We report the maximum atomic spin moment and defect formation energy of 12 point defects in crystals that contain manganese. Every value results from a calculation with PBEsol in the unnamed plane-wave code.

```json
[
  {"crystal": "Na6MnCl8", "crystal structure": "Fm-3m", "defect": "Cl vacancy (5-fold site), cell of 29 atoms", "max. spin moment of an atom (μB)": 4.32, "defect formation energy (eV)": 4.081},
  {"crystal": "CsMn2P2", "crystal structure": "I4/mmm", "defect": "P vacancy, cell of 24 atoms", "max. spin moment of an atom (μB)": 2.33, "defect formation energy (eV)": 3.612},
  {"crystal": "MnCoB2", "crystal structure": "I-4m2", "defect": "Co-on-Mn antisite, cell of 32 atoms", "max. spin moment of an atom (μB)": 1.60, "defect formation energy (eV)": 0.386},
  {"crystal": "MnCdSeS", "crystal structure": "R3m", "defect": "Cd-on-Mn antisite, cell of 32 atoms", "max. spin moment of an atom (μB)": 4.12, "defect formation energy (eV)": -0.256},
  {"crystal": "MnSeO4", "crystal structure": "Cmcm", "defect": "Mn vacancy, cell of 35 atoms", "max. spin moment of an atom (μB)": 3.83, "defect formation energy (eV)": 1.958},
  {"crystal": "MnZnAl4Te8", "crystal structure": "C2", "defect": "Al vacancy (site 2 of 2), cell of 27 atoms", "max. spin moment of an atom (μB)": 3.80, "defect formation energy (eV)": 2.505},
  {"crystal": "MnFe6Co", "crystal structure": "Amm2", "defect": "Co-on-Fe antisite (site 4 of 4), cell of 32 atoms", "max. spin moment of an atom (μB)": 2.33, "defect formation energy (eV)": 0.146},
  {"crystal": "MnTe", "crystal structure": "NiAs type", "defect": "Te vacancy, cell of 35 atoms", "max. spin moment of an atom (μB)": 3.83, "defect formation energy (eV)": 2.117},
  {"crystal": "MnSe", "crystal structure": "Immm", "defect": "Se interstitial, +2% biaxial strain in the (11-20) plane, cell of 37 atoms", "max. spin moment of an atom (μB)": 4.05, "defect formation energy (eV)": 1.182},
  {"crystal": "Mn3Ni2PtSb3", "crystal structure": "P3m1", "defect": "O interstitial, cell of 37 atoms", "max. spin moment of an atom (μB)": 3.64, "defect formation energy (eV)": -0.115},
  {"crystal": "MnO2", "crystal structure": "P4_2/mnm", "defect": "F interstitial, cell of 25 atoms", "max. spin moment of an atom (μB)": 2.20, "defect formation energy (eV)": 2.999},
  {"crystal": "MnHO2", "crystal structure": "P2_1/c", "defect": "O vacancy (4-fold site), cell of 31 atoms", "max. spin moment of an atom (μB)": 3.43, "defect formation energy (eV)": 4.036}
]
```

The highest defect formation energy belongs to the Cl vacancy in Na6MnCl8 (4.081 eV) and the lowest defect formation energy to the Cd-on-Mn antisite in MnCdSeS (−0.256 eV). No systematic connection between defect formation energy and maximum atomic spin moment appears in these data. We split the table into the 3 crystals that contain oxygen and the others. Their mean defect formation energy is 2.998 eV and 1.518 eV, respectively. Defect energies refer to neutral defects, with atoms exchanged with the pure elements.